The table below lists the outward shift of the neighbours, defect formation energy, maximum shift of a host atom and density of states near the Fermi level of 7 bismuth vacancies, calculated with PBE in the unnamed plane-wave code.

```json
[
  {"crystal": "Nb6BiSb", "crystal structure": "Pm-3", "defect": "Bi vacancy, cell of 31 atoms", "mean outward shift of neighbours (Å)": -0.067, "defect formation energy (eV)": 3.9, "max. shift of a host atom (Å)": 0.07, "DOS within 0.4 eV of the Fermi level (states/eV per atom)": 0.89},
  {"crystal": "BaPd2BiSb", "crystal structure": "Pmm2", "defect": "Bi vacancy (4-fold site), cell of 29 atoms", "mean outward shift of neighbours (Å)": -0.032, "defect formation energy (eV)": 1.1, "max. shift of a host atom (Å)": 0.11, "DOS within 0.4 eV of the Fermi level (states/eV per atom)": 0.54},
  {"crystal": "PtBi2", "crystal structure": "P31m", "defect": "Bi vacancy (site 1 of 3), cell of 26 atoms", "mean outward shift of neighbours (Å)": -0.087, "defect formation energy (eV)": 0.7, "max. shift of a host atom (Å)": 0.12, "DOS within 0.4 eV of the Fermi level (states/eV per atom)": 0.44},
  {"crystal": "BaBiO3", "crystal structure": "C2/m", "defect": "Bi vacancy (site 1 of 2), cell of 29 atoms", "mean outward shift of neighbours (Å)": 0.110, "defect formation energy (eV)": 4.2, "max. shift of a host atom (Å)": 0.31, "DOS within 0.4 eV of the Fermi level (states/eV per atom)": 0.10},
  {"crystal": "Bi", "crystal structure": "R-3m", "defect": "Bi vacancy, cell of 31 atoms", "mean outward shift of neighbours (Å)": -0.455, "defect formation energy (eV)": 1.4, "max. shift of a host atom (Å)": 0.48, "DOS within 0.4 eV of the Fermi level (states/eV per atom)": 0.39},
  {"crystal": "Zr3Mo3Bi2", "crystal structure": "R32", "defect": "Bi vacancy, cell of 31 atoms", "mean outward shift of neighbours (Å)": -0.073, "defect formation energy (eV)": 2.9, "max. shift of a host atom (Å)": 0.52, "DOS within 0.4 eV of the Fermi level (states/eV per atom)": 0.86},
  {"crystal": "Rb2Bi3", "crystal structure": "Fmmm", "defect": "Bi vacancy (6-fold site), cell of 29 atoms", "mean outward shift of neighbours (Å)": 0.687, "defect formation energy (eV)": 1.0, "max. shift of a host atom (Å)": 1.61, "DOS within 0.4 eV of the Fermi level (states/eV per atom)": 0.50}
]
```

Start with the extremes: the defect formation energy is highest for the Bi vacancy in BaBiO3, at 4.2 eV, and lowest for the Bi vacancy in PtBi2, at 0.7 eV. The maximum shift of a host atom does not follow the defect formation energy in any clear way here.

The defect energies are for neutral defects, with atoms exchanged with the pure elements.